Computed band gap, electron affinity and ionisation energy of selected films with (11-20) faces

Below are the band gap, electron affinity and ionisation energy of 7 films with (11-20) faces, each obtained from a revPBE+D3(BJ) calculation in GPAW 26.7.0. Geometries come from an earlier relaxation with PBE.

```
crystal	crystal structure	film	band gap (eV)	electron affinity (eV)	ionisation energy (eV)
Sb(11-20)	R-3m	6.6 Å	0.356	4.1	4.44
GaInAsP(11-20)	R3m	6.2 Å	0.612	4.5	5.07
Ga3AlN4(11-20)	P3m1	8.0 Å	1.873	3.7	5.61
Ga2AsN(11-20)	R3m	7.3 Å	0.519	4.3	4.83
Ca3Se2S(11-20)	P-6m2	4.1 Å	2.669	2.6	5.25
GaAlP2(11-20)	P3m1	9.7 Å	1.708	3.9	5.58
GaCuPCl(11-20)	R3m	7.7 Å	1.812	3.3	5.13
```

The largest band gap belongs to Ca3Se2S(11-20), at 2.669 eV. The smallest band gap belongs to Sb(11-20), at 0.356 eV. In most cases, the band gap is smaller where the electron affinity is larger. GaInAsP(11-20) runs against this: its electron affinity is larger than that of Sb(11-20) (4.5 eV against 4.1 eV), yet its band gap is larger (0.612 eV against 0.356 eV).